The values below are calculated, not measured. They give the bulk modulus, elastic constant C33 and density of 17 crystals of space group P4/mmm, from PET-OMat-S runs in UPET 0.3.1.

| crystal | bulk modulus (GPa) | C33 (GPa) | density (g/cm³) |
|---|---|---|---|
| Mg6CuAu | 47.9 | 47.89 | 4.4 |
| BaNa2BrN | 27.9 | 55.43 | 3.6 |
| Na2PbPN | 39.3 | 98.34 | 5.0 |
| Lu2Ga8Cu | 71.3 | 121.73 | 8.0 |
| AlSnAsSe | 62.7 | 147.94 | 5.4 |
| MnCu3 | 113.6 | 148.56 | 8.3 |
| Mn2ZnAl | 103.0 | 155.02 | 6.3 |
| Ti2AlRu | 144.6 | 164.66 | 6.0 |
| Ti2AlW | 139.2 | 200.54 | 7.8 |
| Al4Ni3Rh | 164.4 | 217.36 | 6.4 |
| Ce2AlFeO6 | 109.5 | 239.31 | 6.7 |
| Ti2RhRu | 190.4 | 241.42 | 8.4 |
| Ta2CoCu | 189.0 | 256.26 | 13.7 |
| Rh6SiGe | 222.5 | 287.33 | 10.7 |
| AlFe5Si4 | 223.1 | 404.16 | 6.5 |
| ZrCrN2 | 201.6 | 421.25 | 6.5 |
| WTeO6 | 182.0 | 533.21 | 6.0 |

As a rule, the bulk modulus is higher where the elastic constant C33 is higher. The rule does not always hold. Ti2AlRu and Ce2AlFeO6 are a counterexample. With 239.31 GPa against 164.66 GPa, Ce2AlFeO6 has the higher elastic constant C33. But its bulk modulus is lower: 109.5 GPa, against 144.6 GPa for Ti2AlRu.